# Calculated lattice parameter a, minimum optical phonon frequency and density of crystals of space group P-62m that contain phosphorus

Listed here are the lattice parameter a, minimum optical phonon frequency and density of 6 crystals of space group P-62m that contain phosphorus, as obtained from PBEsol calculations run in the unnamed plane-wave code.

```
crystal   a (Å)  min. optical phonon at Γ (cm⁻¹)  density (g/cm³)
BaLiP    7.5529                            74.18             3.91
SrLiP    7.2433                            99.01             3.20
Ta6As5P  5.8169                           111.12            12.32
Mo6As5P  5.7115                           132.80             8.75
Nb6As5P  5.8323                           133.16             7.90
CaLiP    6.9034                           149.86             2.29
```

Crystals with a higher density mostly have a smaller lattice parameter a. Compare BaLiP with CaLiP. The density of BaLiP is higher (3.91 g/cm³ against 2.29 g/cm³), while its lattice parameter a is larger (7.5529 Å against 6.9034 Å), contrary to the tendency. Averaged over the 3 crystals that contain lithium, the lattice parameter a is 7.2332 Å. The remaining crystals give a mean of 5.7869 Å. The lattice parameter a ranges from 5.7115 Å for Mo6As5P to 7.5529 Å for BaLiP.